**Layer spacing, energy above the bulk and band gap of sheets that contain bromine**

This table holds calculated layer spacing, energy above the bulk and band gap for 11 sheets that contain bromine. The method is PBE+D3(BJ), the unnamed program.

<table>
<tr><th>crystal</th><th>form</th><th>layer spacing (Å)</th><th>energy above the bulk (J/m²)</th><th>band gap (eV)</th></tr>
<tr><td>AlBr3</td><td>3 layers</td><td>6.2451</td><td>0.21</td><td>3.71</td></tr>
<tr><td>CrBr2</td><td>2 layers</td><td>6.1696</td><td>0.26</td><td>0.34</td></tr>
<tr><td>Bi2I5Br</td><td>2 layers</td><td>6.8989</td><td>0.20</td><td>2.35</td></tr>
<tr><td>AuBr</td><td>5 layers</td><td>6.2018</td><td>0.31</td><td>1.55</td></tr>
<tr><td>TaAsBr</td><td>4 layers</td><td>6.3104</td><td>0.66</td><td>0.00</td></tr>
<tr><td>Sb4As3Br3</td><td>2 layers</td><td>9.4561</td><td>0.38</td><td>0.00</td></tr>
<tr><td>VBrO</td><td>2 layers</td><td>8.3163</td><td>0.29</td><td>0.00</td></tr>
<tr><td>In2Bi2As3Br3</td><td>2 layers</td><td>10.0013</td><td>0.49</td><td>0.00</td></tr>
<tr><td>Sc2Br3F3</td><td>3 layers</td><td>5.6187</td><td>0.22</td><td>1.62</td></tr>
<tr><td>CuBr2</td><td>4 layers</td><td>5.9020</td><td>0.31</td><td>0.00</td></tr>
<tr><td>CaCdBr4</td><td>2 layers</td><td>6.3318</td><td>0.20</td><td>3.25</td></tr>
</table>

The band gap mostly falls as the energy above the bulk rises: a higher energy above the bulk tends to mean a smaller band gap. Against this tendency, AlBr3 has a higher energy above the bulk than Bi2I5Br (0.21 J/m² against 0.20 J/m²) and yet a larger band gap (3.71 eV against 2.35 eV). For the 3 crystals that contain arsenic, the mean energy above the bulk is 0.51 J/m². For the rest it is 0.25 J/m².